This table holds the in-plane Young's modulus, minimum direct gap and ionisation energy of 6 single layers, calculated with RPBE in VASP 6.6.1.

```
crystal  in-plane Young's modulus (N/m)  minimum direct gap (eV)  ionisation energy (eV)
CaBr2                              19.7                     5.33                   7.520
PbBr2                              14.7                     3.28                   7.028
CdBr2                              18.6                     3.21                   7.337
SnO                                50.7                     2.15                   5.194
WS2                               133.6                     1.75                   5.602
WTe2                               81.0                     0.99                   4.590
```

As a rule in this table, a higher ionisation energy goes together with a larger minimum direct gap. One pair that does not fit is CdBr2 (ionisation energy 7.337 eV, minimum direct gap 3.21 eV) and PbBr2 (ionisation energy 7.028 eV, minimum direct gap 3.28 eV). The ionisation energy of CdBr2 is higher, and still its minimum direct gap is smaller. The ionisation energy ranges from 4.590 eV for WTe2 to 7.520 eV for CaBr2.